This table contains 13 crystals that contain mercury and their elastic constant C11, Debye temperature and maximum zone-centre phonon frequency without LO shift, each calculated with LDA in GPAW 26.7.0.

<table>
<tr><th>crystal</th><th>structure</th><th>C11 (GPa)</th><th>elastic Debye temperature (K)</th><th>max. phonon at Γ, no LO shift (cm⁻¹)</th></tr>
<tr><td>Hg2Ir</td><td>P4/mmm</td><td>248</td><td>229</td><td>194.51</td></tr>
<tr><td>BeHgS2</td><td>P-4m2</td><td>125</td><td>289</td><td>543.28</td></tr>
<tr><td>LiHgP</td><td>half-Heusler</td><td>105</td><td>284</td><td>273.72</td></tr>
<tr><td>ZnHgS2</td><td>P3m1</td><td>98</td><td>232</td><td>339.43</td></tr>
<tr><td>MgHgS2</td><td>P-4m2</td><td>96</td><td>213</td><td>358.99</td></tr>
<tr><td>HgCdSe2</td><td>P-4m2</td><td>84</td><td>165</td><td>189.43</td></tr>
<tr><td>ZnHgSe2</td><td>P3m1</td><td>84</td><td>193</td><td>216.94</td></tr>
<tr><td>MgHgSe2</td><td>P-4m2</td><td>81</td><td>177</td><td>288.22</td></tr>
<tr><td>ZnHgTeSe</td><td>R3m</td><td>77</td><td>176</td><td>182.05</td></tr>
<tr><td>ZnHg3Te4</td><td>P-4m2</td><td>76</td><td>157</td><td>177.00</td></tr>
<tr><td>LuHgSn</td><td>half-Heusler</td><td>76</td><td>56</td><td>127.95</td></tr>
<tr><td>MgHg2Te3</td><td>I-4m2</td><td>69</td><td>150</td><td>261.59</td></tr>
<tr><td>MgHg2Te3</td><td>P3m1</td><td>68</td><td>147</td><td>255.13</td></tr>
</table>

Of the crystals listed, BeHgS2 has the highest Debye temperature (289 K) and LuHgSn the lowest Debye temperature (56 K). The Debye temperature and the elastic constant C11 generally rise together across the table. The tendency does not hold for LiHgP and Hg2Ir. Although LiHgP has the higher Debye temperature, 284 K compared with 229 K, its elastic constant C11 of 105 GPa is lower than the 248 GPa of Hg2Ir.